## Crystals of two elements: density of states near the Fermi level, formation energy and volume per atom

This entry covers 7 crystals of two elements. Their density of states near the Fermi level, formation energy and volume per atom were calculated with RPBE, using Quantum ESPRESSO. The mean atomic mass is not a calculated result. It follows from the formula.

| crystal | mean atomic mass (u) | DOS within 0.2 eV of the Fermi level (states/eV per atom) | formation energy (eV/atom) | volume per atom (Å³) |
|---|---|---|---|---|
| PdSb (P6_3/mmc) | 114.1 | 0.716 | -0.1662 | 26.022 |
| WN (wurtzite) | 98.9 | 0.715 | 0.0760 | 12.028 |
| PdSb (NiAs type) | 114.1 | 0.480 | -0.3968 | 21.683 |
| LuS (rock salt) | 103.5 | 0.439 | -1.7388 | 19.752 |
| ScBe5 (P6/mmm) | 15.0 | 0.260 | -0.1921 | 10.670 |
| ZrBe5 (P6/mmm) | 22.7 | 0.256 | -0.2444 | 10.632 |
| HfBe5 (P6/mmm) | 37.3 | 0.232 | -0.2261 | 10.433 |

In this table, the volume per atom tends to be larger where the density of states near the Fermi level is higher. WN has a higher density of states near the Fermi level than PdSb (NiAs type), at 0.715 states/eV per atom against 0.480 states/eV per atom. Yet its volume per atom is smaller, at 12.028 Å³ against 21.683 Å³. The density of states near the Fermi level hardly separates PdSb (P6_3/mmc) (0.716 states/eV per atom) from WN (0.715 states/eV per atom). The volume per atom does, with 26.022 Å³ against 12.028 Å³. Of all entries, PdSb (P6_3/mmc) shows the largest volume per atom (26.022 Å³). The smallest volume per atom belongs to HfBe5 (10.433 Å³).